For 9 crystals that contain oxygen, band gaps were computed with PBE, using FLEUR, and are collected below. No relaxation was part of these runs. The structures had already been relaxed with PBEsol. For reference, the mean atomic mass is read off the formula rather than calculated.

| crystal | structure | mean atomic mass (u) | band gap (eV) |
|---|---|---|---|
| Zr2NbO6 | Immm | 41 | 0.0 |
| SrAl2SnO6 | P4/mmm | 36 | 0.0 |
| Sc4ZnCdO8 | F-43m | 35 | 3.1 |
| ScTaO4 | I-4m2 | 48 | 2.8 |
| PbSbAsO6 | P312 | 56 | 2.1 |
| HfAl2PbO6 | P4/mmm | 54 | 2.3 |
| VAlO3 | R32 | 25 | 0.0 |
| Ag2O | CdI2 type | 77 | 0.0 |
| HfTiO4 | I4_1md | 48 | 2.4 |

Plotted against each other, mean atomic mass and band gap scatter without a clear trend in this set.